**Calculated volume per atom and band gap of crystals of space group Ima2**

For this report I calculated the volume per atom and band gap of 7 crystals of space group Ima2, using r2SCAN in VASP 6.6.1, and the results are gathered in the table below.

| crystal | volume per atom (Å³) | band gap (eV) |
|---|---|---|
| TaReSi | 14.92 | 0.00 |
| SnSiO4 | 23.57 | 3.18 |
| TaRuSi | 14.56 | 0.00 |
| HfSiO4 | 24.86 | 5.10 |
| ZrHfGa | 19.92 | 0.00 |
| In2TeO | 30.06 | 0.85 |
| SiGeO4 | 20.26 | 4.91 |

There is a general tendency for the volume per atom to be larger where the band gap is larger. One exception concerns SiGeO4 and In2TeO. The band gap is larger for SiGeO4 (4.91 eV) than for In2TeO (0.85 eV), while the volume per atom of SiGeO4, at 20.26 Å³, is smaller than that of In2TeO, at 30.06 Å³. The volume per atom ranges from 14.56 Å³ for TaRuSi up to 30.06 Å³ for In2TeO.